## Calculated density and mean nearest-neighbour distance of crystals that contain selenium

The density and mean nearest-neighbour distance in this table were calculated for 14 crystals that contain selenium with PBEsol+D3. The calculations were run in SIESTA 5.4.2. The column for mean atomic mass needs no calculation, since it follows from the chemical formula.

| crystal | structure | mean atomic mass (u) | density (g/cm³) | mean nearest-neighbour distance (Å) |
|---|---|---|---|---|
| ZnBi2Se4 | R-3m | 114 | 7.7 | 2.7774 |
| Sb4Te3Se3 | C2/m | 111 | 6.3 | 2.8949 |
| GaTlSe2 | I4/mcm | 108 | 7.1 | 2.6448 |
| AlGaTl2Se4 | I-42m | 103 | 6.8 | 2.6267 |
| Sb2Se3 | R-3m | 96 | 6.1 | 2.8466 |
| Ga2TeSe | P3m1 | 87 | 5.3 | 2.5027 |
| GaCuTeSe | I2_12_12_1 | 85 | 5.9 | 2.4550 |
| InCuSe2 | I-42d | 84 | 5.9 | 2.4394 |
| MgCd2Se3 | P3m1 | 81 | 5.0 | 2.5880 |
| CsNaSe | half-Heusler | 78 | 3.4 | 3.3469 |
| Cs3KNa4Se4 | P-43m | 70 | 3.2 | 3.2461 |
| Al2CdSe4 | I-4 | 69 | 4.6 | 2.4441 |
| CsKNa2Se2 | P-4m2 | 63 | 3.0 | 3.2061 |
| ZnAl2Se4 | I-4 | 62 | 4.5 | 2.4093 |

Taken as a whole, the table shows a tendency for the density to be higher in crystals whose mean atomic mass is higher. For CsNaSe (mean atomic mass 78 u, density 3.4 g/cm³) and Al2CdSe4 (mean atomic mass 69 u, density 4.6 g/cm³), the tendency fails: the higher mean atomic mass belongs to CsNaSe, yet its density is lower. Each atom of CsNaSe takes up more room than one of Al2CdSe4 (38.480 Å³ against 24.918 Å³). Because density is mean atomic mass over volume per atom, this explains why CsNaSe is less dense despite its heavier atoms. Among the 3 crystals that contain sodium, the density averages 3.2 g/cm³, while the others average 5.9 g/cm³.